We use VASP to calculate, with r2SCAN, the lattice parameter c and Fermi velocity of 9 crystals of the NiAs type. The table collects the results.

| crystal | c (Å) | mean Fermi velocity (×10⁵ m/s) |
|---|---|---|
| ZnTe | 6.6530 | 4.96 |
| PtSi | 5.2992 | 9.79 |
| CoSi | 4.9859 | 5.54 |
| MgAu | 5.4180 | 10.39 |
| CdTe | 7.0689 | 3.97 |
| NbCu | 4.6799 | 3.01 |
| HgTe | 7.3638 | 6.38 |
| CoB | 3.7733 | 5.47 |
| CrAs | 5.9598 | 4.04 |

The Fermi velocity is highest for MgAu and lowest for NbCu: 10.39 ×10⁵ m/s against 3.01 ×10⁵ m/s. In this table, the Fermi velocity and the lattice parameter c show no clear relation. The series ZnTe 4.96 ×10⁵ m/s, CdTe 3.97 ×10⁵ m/s, HgTe 6.38 ×10⁵ m/s changes one element down a group, and the Fermi velocity goes up at some steps and down at others.